This table gives the mean nearest-neighbour distance, basal-plane lattice thermal conductivity at 300 K and density of 6 crystals that contain cadmium as calculated with PET-OMat-S in UPET. The mean atomic mass in the table is not a calculated result but follows directly from the formula.

```
crystal           mean nearest-neighbour distance (Å)  basal-plane lattice thermal conductivity at 300 K (W/(m K))  mean atomic mass (u)  density (g/cm³)
MgCd2Te3 (I-4m2)                                2.844                                                          5.1                 105.3            4.896
MgCd2S3 (I-4m2)                                 2.520                                                         10.6                  57.6            3.808
Mg3Cd2O5 (R-3m)                                 2.197                                                          7.1                  37.8            5.582
SrCd2As2 (P-3m1)                                2.850                                                          2.3                  92.5            5.797
Cd2SeS (P-4m2)                                  2.609                                                         11.6                  84.0            4.984
MgCd2Se3 (I-4m2)                                2.643                                                          6.7                  81.0            4.660
```

In most pairs of crystals, the one with the larger mean nearest-neighbour distance has the lower basal-plane lattice thermal conductivity at 300 K. The mean nearest-neighbour distance of Cd2SeS is larger than that of Mg3Cd2O5, 2.609 Å compared with 2.197 Å, and still its basal-plane lattice thermal conductivity at 300 K is higher: 11.6 W/(m K) for Cd2SeS, 7.1 W/(m K) for Mg3Cd2O5.

No crystal here exceeds Cd2SeS in basal-plane lattice thermal conductivity at 300 K, which reaches 11.6 W/(m K), and none falls below SrCd2As2, which comes to 2.3 W/(m K). Moving one element down its group gives the series MgCd2S3 10.6 W/(m K), MgCd2Se3 6.7 W/(m K), MgCd2Te3 5.1 W/(m K), and the basal-plane lattice thermal conductivity at 300 K falls throughout.